# Point defects in crystals that contain hafnium: defect formation energy, maximum shift of a host atom and outward shift of the neighbours

Here you will find calculated values of the defect formation energy, maximum shift of a host atom and outward shift of the neighbours for 13 point defects in crystals that contain hafnium. The calculations were done with PBEsol in VASP.

```
crystal	crystal structure	defect	defect formation energy (eV)	max. shift of a host atom (Å)	mean outward shift of neighbours (Å)
HfTa2NbC4	I4/mmm	Nb-on-Ta antisite, cell of 32 atoms	0.084	0.013	0.0
ZrHfO4	P-4m2	Hf-on-Zr antisite, cell of 24 atoms	-0.301	0.019	0.0
ZrHf2NbO8	Amm2	Zr-on-Hf antisite, cell of 24 atoms	0.291	0.031	0.0
HfTa2C3	P-3m1	Ta-on-Hf antisite, cell of 24 atoms	0.921	0.033	0.0
HfTiSi4	F222	Si vacancy (10-fold site), cell of 35 atoms	2.731	0.052	0.0
Hf4AlGaN2	P-6m2	Al vacancy, cell of 31 atoms	3.221	0.060	0.0
Hf2TiCN2	P-3m1	Hf vacancy, cell of 23 atoms	5.934	0.115	0.1
ZrHfTa2O8	Pm	O vacancy (next to 1 Hf, 1 Ta and 2 Zr), cell of 23 atoms	5.602	0.162	-0.1
HfNbO4	P-42_1m	Hf vacancy, cell of 23 atoms	3.458	0.241	0.2
ZrHf4N5	R3m	Hf vacancy (site 3 of 4), cell of 29 atoms	3.310	0.268	0.3
Hf2Si3C5	P3m1	Si-on-C antisite (site 4 of 5), cell of 30 atoms	1.702	0.313	0.3
HfSn3O8	C2/m	O vacancy (site 3 of 3), cell of 35 atoms	4.239	0.313	-0.1
HfNb2O6	P4_2/mnm	Hf vacancy, cell of 35 atoms	4.167	0.388	0.1
```

The Hf vacancy in Hf2TiCN2 has the highest defect formation energy in this set, 5.934 eV, while the Hf-on-Zr antisite in ZrHfO4 has the lowest, -0.301 eV. The maximum shift of a host atom and the defect formation energy tend to go together in this table: a larger maximum shift of a host atom usually comes with a higher defect formation energy.

Compare the Si-on-C antisite in Hf2Si3C5 with the Hf vacancy in Hf2TiCN2. Although the Si-on-C antisite in Hf2Si3C5 has the larger maximum shift of a host atom (0.313 Å, against 0.115 Å for the Hf vacancy in Hf2TiCN2), its defect formation energy of 1.702 eV is lower than the 5.934 eV of the Hf vacancy in Hf2TiCN2. Averaged over the 3 crystals that contain nitrogen, the defect formation energy is 4.155 eV. For the remaining crystals the mean is 2.289 eV. All defects are treated as neutral. Their energies refer to atoms exchanged with the pure elements.